This table collects shear modulus, volume per atom and bulk modulus for 11 crystals of space group Pm-3m, all obtained from SevenNet-0 calculations in SevenNet.

| crystal | shear modulus (GPa) | volume per atom (Å³) | bulk modulus (GPa) |
|---|---|---|---|
| Te | 6 | 32.74 | 49.1 |
| Ca3GeAs | 15 | 33.63 | 31.4 |
| Sn | 18 | 29.52 | 38.2 |
| Li3IrN | 19 | 11.55 | 36.8 |
| Lu3ZrS4 | 19 | 19.01 | 121.6 |
| CaMg3Se4 | 30 | 22.47 | 64.7 |
| Nb4N | 32 | 16.34 | 184.1 |
| Y4PS3 | 35 | 21.63 | 90.6 |
| AlCo3C | 81 | 10.31 | 226.2 |
| Sc3AlN4 | 122 | 10.81 | 214.6 |
| Nb3VC4 | 123 | 10.96 | 320.6 |

Of all entries, Ca3GeAs has the largest volume per atom (33.63 Å³). The smallest belongs to AlCo3C (10.31 Å³). The shear modulus and the volume per atom tend to move in opposite directions. Where the shear modulus is higher, the volume per atom is mostly smaller. One exception is Y4PS3 against Li3IrN: Y4PS3 has the higher shear modulus (35 GPa against 19 GPa), yet its volume per atom is larger (21.63 Å³ against 11.55 Å³). For the 3 crystals that contain nitrogen, the mean volume per atom is 12.90 Å³, compared with 22.53 Å³ for the others.